Calculated formation energy, density and volume per atom for crystals of space group R3m that contain bismuth

For 11 crystals of space group R3m that contain bismuth, formation energy, density and volume per atom were calculated with PET-MAD-S 1.6 in UPET 0.3.1, and the table gives the results.

```
crystal     formation energy (eV/atom)  density (g/cm³)  volume per atom (Å³)
Bi7As                             0.01            9.089                 35.12
BiSb                             -0.02            7.994                 34.35
In5BiSb3P                        -0.19            5.823                 33.63
BaHfBiSb                         -0.83            8.065                 33.28
GaInBiAs                         -0.21            6.447                 30.16
BaHfBiAs                         -0.98            8.289                 30.03
InBBi2                            0.54            8.174                 27.61
CuBiSe2                          -0.12            6.580                 27.16
ZnSiBiP                           0.22            5.659                 24.46
V6Bi3Sb                           0.05            9.305                 18.82
Li4CuAgBi2                       -0.36            7.016                 18.26
```

Of all entries, Bi7As has the largest volume per atom (35.12 Å³) and Li4CuAgBi2 the smallest (18.26 Å³). Knowing the volume per atom of a crystal here says little about its formation energy. GaInBiAs and BaHfBiAs have nearly the same volume per atom, 30.16 Å³ and 30.03 Å³, but clearly different formation energies, -0.21 eV/atom and -0.98 eV/atom.